## Effective electron mass and minimum optical phonon frequency across crystals that contain oxygen

Calculations with r2SCAN in the unnamed code gave the effective electron mass and minimum optical phonon frequency listed here. The table holds 14 crystals that contain oxygen.

| crystal | electron mass (mₑ) | min. optical phonon at Γ (cm⁻¹) |
|---|---|---|
| BaSrHfTiO6 (F-43m) | 0.7 | -51.2 |
| BaTiAl2O6 (R32) | 1.1 | -325.3 |
| Sc2GeSnO7 (Cm) | 0.5 | 52.9 |
| Y2ScAlO6 (P-6m2) | 0.9 | 105.2 |
| BaTiO3 (cubic perovskite) | 0.6 | -227.2 |
| Al3InO6 (R-3) | 0.4 | 131.9 |
| ThZr2O6 (C2/m) | 1.7 | 104.7 |
| Mg2Zn3CdO6 (Cm) | 0.2 | 61.4 |
| Ca2TaAlO6 (Fm-3m) | 0.8 | -196.6 |
| CaHf2SnO6 (Amm2) | 0.9 | -102.9 |
| CaCdSi2O6 (C2/c) | 0.4 | 77.2 |
| LaInCu2O4 (C2/m) | 0.5 | 70.5 |
| ScAlCu2O4 (P-3m1) | 0.6 | 62.1 |
| Cs2Pb2O3 (R-3m) | 0.3 | 17.2 |

The largest effective electron mass in the table belongs to ThZr2O6. The smallest belongs to Mg2Zn3CdO6. Is minimum optical phonon frequency related to effective electron mass in this table? Not in any clear way.

In this table, imaginary phonon frequencies are written as negative numbers. If any are present, the structure is not stable in this form.